# Results for crystals that contain boron: volume per atom and density

Below are the volume per atom and density of 12 crystals that contain boron. All values were calculated with MACE-MPA-0 in MACE 0.3.16.

\begin{tabular}{lrrr}
\hline
crystal & structure & volume per atom (Å³) & density (g/cm³) \\
\hline
B4PN3 & Pm-3m & 7.29 & 3.308 \\
FeMoB8 & C2/m & 7.93 & 4.992 \\
VB2 & P6\_3/mmc & 8.38 & 4.792 \\
YGa3B4O12 & R32 & 9.90 & 4.471 \\
CoPdB & Ima2 & 10.34 & 9.430 \\
Sc4BN5 & R-3m & 10.44 & 4.145 \\
InBN2 & R3m & 10.66 & 5.981 \\
Ti3NbB4 & Pm & 10.81 & 5.371 \\
LaB2BrO4 & P-1 & 14.52 & 4.351 \\
CeIr3B & Pm-3m & 15.52 & 15.572 \\
Al3B3AsP5 & Pmm2 & 16.19 & 2.933 \\
InB6Sb5P2 & R3m & 18.69 & 5.397 \\
\hline
\end{tabular}

Across the table, the volume per atom gave no clear indication of the density. We took density as mean atomic mass over volume per atom, in u/Å³, and converted to g/cm³ with a factor of 1.6605. For density, the extremes were CeIr3B at 15.572 g/cm³ and Al3B3AsP5 at 2.933 g/cm³. CoPdB and Sc4BN5 had nearly the same volume per atom, 10.34 Å³ and 10.44 Å³, but clearly different density: 9.430 g/cm³ against 4.145 g/cm³.